I ran 16 crystals that contain zirconium through VASP 6.6.1 at the BEEF-vdW level. The table gives their formation energy and volume per atom. I didn't calculate the mean atomic mass. It's taken from the formula of each crystal.

```
crystal      structure  formation energy (eV/atom)  volume per atom (Å³)  mean atomic mass (u)
Zr2AlB6           R-3m                     -0.6359                   9.8                 30.48
ZrHf3O8             P1                     -3.5662                  11.8                 62.89
ZrWN2              P-6                     -0.9213                  11.9                 75.77
ZrHfO4              Pc                     -3.5399                  11.9                 55.62
ZrO2            P2_1/c                     -3.4890                  12.1                 41.07
Zr4C3N           Pm-3m                     -1.1550                  12.9                 51.87
ZrNiSi2         Pmn2_1                     -0.6206                  14.5                 51.52
Zr2N         CdI2 type                     -1.1581                  16.5                 65.48
Zr2Hf2O         P4/mmm                     -1.0654                  18.7                111.09
Zr2Hf2C         P4/mmm                     -0.2786                  19.4                110.29
Zr5ZnPb3      P6_3/mcm                     -0.2740                  22.5                127.01
Zr10ZnCdPb6      P-31m                     -0.2281                  22.9                129.62
Zr5CdPb3      P6_3/mcm                     -0.1888                  23.3                132.24
Zr3Te5Se            R3                     -0.9449                  31.7                110.07
ZrCdCu2Te4        Aem2                     -0.2917                  32.0                105.14
ZrAlAgTe4          I-4                     -0.4163                  36.3                105.21
```

Of all these crystals, Zr5CdPb3 has the highest formation energy and ZrHf3O8 the lowest. The values are -0.1888 eV/atom and -3.5662 eV/atom. If you sort by mean atomic mass, the formation energy mostly rises along with it. A higher mean atomic mass tends to mean a higher formation energy. It doesn't hold for every pair. ZrHf3O8 has a mean atomic mass of 62.89 u and Zr2AlB6 one of 30.48 u. Still, the formation energy of ZrHf3O8 (-3.5662 eV/atom) is lower than that of Zr2AlB6 (-0.6359 eV/atom).